Crystals that contain tin and their formation energy, density and volume per atom

So what we're looking at is formation energy, density and volume per atom for 21 crystals that contain tin, all calculated with SevenNet-l3i5 in SevenNet 0.13.0.

<table>
<tr><th>crystal</th><th>structure</th><th>formation energy (eV/atom)</th><th>density (g/cm³)</th><th>volume per atom (Å³)</th></tr>
<tr><td>CsKSn2Br6</td><td>P4/mmm</td><td>-1.28</td><td>3.7</td><td>40.337</td></tr>
<tr><td>Ge11Sn5</td><td>Pm</td><td>0.04</td><td>5.3</td><td>27.412</td></tr>
<tr><td>Zn5Sn2SeS6</td><td>R3m</td><td>-0.61</td><td>4.2</td><td>23.635</td></tr>
<tr><td>Si6Ge5Sn</td><td>P31m</td><td>0.09</td><td>3.9</td><td>22.845</td></tr>
<tr><td>Li4Cd2SnPb</td><td>R-3m</td><td>-0.31</td><td>6.1</td><td>19.594</td></tr>
<tr><td>CuAg2PtSn2</td><td>Immm</td><td>-0.08</td><td>10.2</td><td>19.346</td></tr>
<tr><td>Hf2Sn2S5O3</td><td>Cm</td><td>-1.40</td><td>5.8</td><td>19.115</td></tr>
<tr><td>Nb3Sn</td><td>Pm-3n</td><td>-0.17</td><td>8.7</td><td>18.962</td></tr>
<tr><td>Ba4SnPbO8</td><td>Cmmm</td><td>-2.16</td><td>6.7</td><td>17.794</td></tr>
<tr><td>CoNi3Cu2Sn6</td><td>P-3m1</td><td>-0.14</td><td>8.4</td><td>17.788</td></tr>
<tr><td>Si2SnO6</td><td>C2</td><td>-2.29</td><td>3.4</td><td>14.773</td></tr>
<tr><td>Ni2Cu3AgSn2</td><td>Pmm2</td><td>-0.02</td><td>9.2</td><td>14.693</td></tr>
<tr><td>Ba2SrSn3O9</td><td>P-3m1</td><td>-2.18</td><td>6.6</td><td>14.425</td></tr>
<tr><td>V12Al3Sn</td><td>Fm-3</td><td>-0.13</td><td>5.9</td><td>14.380</td></tr>
<tr><td>Hf2SnPbO6</td><td>P4/mmm</td><td>-2.49</td><td>9.0</td><td>14.296</td></tr>
<tr><td>Sr3Hf2SnO9</td><td>P4/mmm</td><td>-2.98</td><td>6.9</td><td>14.104</td></tr>
<tr><td>RuSnPb2O6</td><td>P4/mmm</td><td>-1.10</td><td>9.1</td><td>13.372</td></tr>
<tr><td>Sr2TiSnO6</td><td>P4mm</td><td>-2.66</td><td>5.5</td><td>13.208</td></tr>
<tr><td>Sr2TiSnO6</td><td>Fm-3m</td><td>-2.67</td><td>5.6</td><td>13.071</td></tr>
<tr><td>ZrHf2SnO8</td><td>Pm</td><td>-2.96</td><td>8.0</td><td>12.041</td></tr>
<tr><td>Hf2SiSnO8</td><td>P-1</td><td>-2.73</td><td>7.7</td><td>11.393</td></tr>
</table>

There's a tendency here. Where the volume per atom is larger, the formation energy is usually higher as well. Not every crystal fits, though. CsKSn2Br6 has a volume per atom of 40.337 Å³ against 14.693 Å³ for Ni2Cu3AgSn2, but its formation energy, at -1.28 eV/atom, is lower than the -0.02 eV/atom of Ni2Cu3AgSn2.